I ran PET-OMat-S calculations in UPET for 16 crystals that contain potassium. The table gives their mean nearest-neighbour distance and density. The mean atomic mass is simply taken from the composition.

| crystal | structure | mean nearest-neighbour distance (Å) | density (g/cm³) | mean atomic mass (u) |
|---|---|---|---|---|
| KLiNb2Se4 | P-3m1 | 2.72 | 5.4 | 68 |
| KLaCr2O6 | P4/mmm | 2.08 | 5.4 | 38 |
| KFeNiAs2 | I-4m2 | 2.54 | 5.1 | 61 |
| KLaTi2O6 | I-42m | 2.10 | 5.1 | 37 |
| Cs3KAg2Sb2 | Pm | 3.29 | 4.4 | 112 |
| RbKLa2S4 | C2/m | 3.02 | 3.6 | 66 |
| K3GaTe3 | P2_1/c | 3.03 | 3.3 | 81 |
| K4Sb2O5 | Amm2 | 2.25 | 3.3 | 44 |
| K2AuPCl6 | Fm-3m | 2.68 | 3.3 | 52 |
| KNbS3 | cubic perovskite | 2.65 | 3.2 | 46 |
| RbKIBr | P4/mmm | 3.54 | 3.0 | 83 |
| KNiS2 | C2/c | 2.44 | 2.9 | 40 |
| KBS2 | R3m | 2.13 | 2.3 | 29 |
| K2Se | antifluorite | 3.36 | 2.2 | 52 |
| K5AgS3 | P-62m | 2.91 | 2.2 | 44 |
| KNa2N9 | C2/m | 1.55 | 1.7 | 18 |

For mean nearest-neighbour distance, RbKIBr is at the top with 3.54 Å. KNa2N9 is at the bottom with 1.55 Å. Crystals with a larger mean nearest-neighbour distance mostly have a higher mean atomic mass as well. It is a tendency, not a strict rule.

Compare K5AgS3 with KFeNiAs2. K5AgS3 has the larger mean nearest-neighbour distance of the two, 2.91 Å against 2.54 Å. Its mean atomic mass is still lower, 44 u against 61 u. Another exception is K2Se compared with KLiNb2Se4. K2Se has the larger mean nearest-neighbour distance, at 3.36 Å against 2.72 Å. Its mean atomic mass is nonetheless lower, at 52 u against 68 u for KLiNb2Se4.